Crystals of space group Imma: formation energy and mean nearest-neighbour distance

Calculated with r2SCAN in GPAW 26.7.0, the formation energy and mean nearest-neighbour distance of 20 crystals of space group Imma are set out below. Mean atomic masses are taken from the formulae and do not come from the calculations.

| crystal | formation energy (eV/atom) | mean atomic mass (u) | mean nearest-neighbour distance (Å) |
|---|---|---|---|
| AlGaH6 | 0.11 | 13 | 1.73 |
| CaTiO3 | -3.41 | 27 | 2.03 |
| Ca3SiS | -1.15 | 36 | 2.78 |
| Al2CdS2O2 | -1.70 | 37 | 2.14 |
| NbVC2 | -0.58 | 42 | 2.15 |
| TiSnO3 | -2.35 | 43 | 2.06 |
| AlCoGe | -0.18 | 53 | 2.40 |
| La2HfTiO7 | -3.70 | 56 | 2.09 |
| PbTiO3 | -2.50 | 61 | 2.11 |
| HfSnS4 | -1.12 | 71 | 2.55 |
| ZrTiSe4 | -1.42 | 76 | 2.60 |
| TiSnSe4 | -0.81 | 80 | 2.61 |
| KPbP | -0.14 | 92 | 3.19 |
| LaGa2 | -0.71 | 93 | 2.82 |
| AlCuIr | -0.27 | 94 | 2.47 |
| AlCuPt | -0.46 | 95 | 2.50 |
| GeSnTe2 | -0.11 | 112 | 3.05 |
| NbSbTe4 | -0.28 | 121 | 2.84 |
| SrPdPt | -0.81 | 130 | 2.93 |
| NbBiTe4 | -0.30 | 135 | 2.86 |

The mean nearest-neighbour distance ranges from 1.73 Å for AlGaH6 to 3.19 Å for KPbP. There is a general tendency for a higher mean atomic mass to be accompanied by a larger mean nearest-neighbour distance.

PbTiO3 is an exception: its mean atomic mass is higher than that of Ca3SiS (61 u against 36 u), yet its mean nearest-neighbour distance is smaller (2.11 Å against 2.78 Å). NbSbTe4 and KPbP likewise break the trend. The mean atomic mass of NbSbTe4 is higher, at 121 u compared with 92 u, whereas its mean nearest-neighbour distance is smaller: 2.84 Å against 3.19 Å for KPbP.